Calculated gap between filled and empty levels, outward shift of the neighbours and defect formation energy for point defects in crystals that contain selenium

The table below lists the gap between filled and empty levels, outward shift of the neighbours and defect formation energy of 13 point defects in crystals that contain selenium, calculated with PBEsol in the unnamed plane-wave code.

| crystal | crystal structure | defect | gap between filled and empty levels (eV) | mean outward shift of neighbours (Å) | defect formation energy (eV) |
|---|---|---|---|---|---|
| SnPb6Se6S | R3m | Se vacancy (site 2 of 6), cell of 41 atoms | 0.10 | −0.1 | 2.15 |
| MoTeSe | – | Te-on-Se antisite (site 1 of 2), sheet, cell of 36 atoms | 0.03 | 0.0 | 0.45 |
| InAgSe2 | I-42d | Ag-on-In antisite, cell of 32 atoms | 0.00 | 0.0 | 1.99 |
| ZnCdTeSe | Cm | Zn-on-Cd antisite (site 2 of 3), cell of 24 atoms | 0.13 | −0.1 | −0.02 |
| GeSn4Te4Se | Cm | Se-on-Sn antisite (site 4 of 4), cell of 30 atoms | 0.00 | 0.0 | 1.34 |
| Ga2CdSe4 | I-4 | Se vacancy, +3% biaxial strain in the (001) plane, cell of 34 atoms | 1.45 | −0.1 | 2.38 |
| Pb7TeSe5S | R3m | Se vacancy (site 2 of 5), cell of 41 atoms | 0.19 | −0.1 | 2.22 |
| ZnAlGaSe4 | I-4 | Ga-on-Al antisite, cell of 35 atoms | 1.79 | 0.0 | 0.61 |
| HgSe | I-4m2 | Hg vacancy, −0.75% biaxial strain in the (001) plane, cell of 31 atoms | 0.00 | −0.3 | 1.44 |
| Ga2SeS2 | I4_1md | S vacancy, cell of 39 atoms | 1.87 | 0.1 | 2.21 |
| Mg4Hg2Te3Se3 | P3m1 | Te-on-Se antisite (site 1 of 3), cell of 48 atoms | 0.00 | 0.1 | 0.33 |
| Hf3SnSe2S6 | – | Se vacancy, sheet, cell of 35 atoms | 0.63 | 0.2 | 1.19 |
| ScZrAgSe4 | Imma | Sc vacancy, cell of 27 atoms | 0.00 | 0.0 | 6.36 |

Of all the crystals here, the Sc vacancy in ScZrAgSe4 has the highest defect formation energy (6.36 eV), while the Zn-on-Cd antisite in ZnCdTeSe has the lowest (−0.02 eV). I don't see a clear connection between the defect formation energy and the outward shift of the neighbours in these results. The 5 crystals that contain tellurium have a mean defect formation energy of 0.86 eV, the others one of 2.29 eV.

These are neutral defects, and the energies count atoms as exchanged with the pure elements.